For 13 crystals that contain caesium we calculated the band gaps with WC in GPAW, and the table collects those values. We took the structures as relaxed with r2SCAN and then ran the calculations on them. Keep in mind that the mean atomic mass comes from the formula, not from the calculations.

| crystal | structure | band gap (eV) | mean atomic mass (u) |
|---|---|---|---|
| Cs2AgBiCl6 | Fm-3m | 1.63 | 79.54 |
| CsScTl2F6 | I4/m | 3.99 | 70.06 |
| CsBe4P3 | P4/mmm | 1.05 | 32.74 |
| Cs4Te5Se | Cm | 0.49 | 124.86 |
| Cs2CdCl4 | I4/mmm | 3.03 | 74.29 |
| CsSnI2Cl | P4/mmm | 0.29 | 108.17 |
| CsPbCl3 | cubic perovskite | 1.90 | 89.29 |
| Cs2MnS2 | Ibam | 1.15 | 76.98 |
| Cs2CdPbBr6 | P4/mmm | 0.63 | 106.49 |
| CsRb6Na5O12 | Pmm2 | 1.44 | 39.69 |
| CsFeMo2O8 | P-3m1 | 0.87 | 42.39 |
| Cs2TeBrF6 | Fm-3m | 0.00 | 58.73 |
| CsGa7 | R-3m | 0.00 | 77.62 |

Mean atomic mass and band gap don't seem to be connected in any clear way for these crystals.

Band gaps calculated with WC are usually smaller than measured ones.